Crystals that contain manganese: volume per atom and longitudinal speed of sound

Below are 14 crystals that contain manganese, each with its volume per atom and longitudinal speed of sound as calculated with PBEsol in the unnamed plane-wave code.

| crystal | structure | volume per atom (Å³) | longitudinal speed of sound (km/s) |
|---|---|---|---|
| KLiMnCl6 | P312 | 25.611 | 3.3 |
| ZrMnIrGe | F-43m | 14.574 | 5.2 |
| Sr2MnPbO6 | P-3m1 | 14.718 | 4.1 |
| Mn2Al | I4/mmm | 11.210 | 7.8 |
| Sr2MnAlO5F | Pmmm | 10.850 | 7.7 |
| MnFe | CsCl type | 10.656 | 6.9 |
| MnGaCo2 | Heusler | 11.173 | 6.2 |
| Mn5B2 | C2/c | 9.086 | 7.4 |
| Ti3TaMn4 | C2/m | 13.015 | 6.2 |
| Ca2TiMn2O8 | C2/m | 11.600 | 7.5 |
| Sr2ScMnO5F | Pmmm | 12.153 | 7.2 |
| MnB | I4_1/amd | 8.007 | 8.6 |
| YMnGa | P4/nmm | 18.924 | 4.6 |
| Ti3TaMn4 | Fmmm | 13.014 | 6.2 |

The volume per atom ranges from 8.007 Å³ for MnB up to 25.611 Å³ for KLiMnCl6. Crystals with a higher longitudinal speed of sound mostly have a smaller volume per atom. MnFe and Mn2Al are one counterexample. The longitudinal speed of sound of Mn2Al (7.8 km/s) is higher than that of MnFe (6.9 km/s), but the volume per atom of Mn2Al (11.210 Å³) is larger than that of MnFe (10.656 Å³).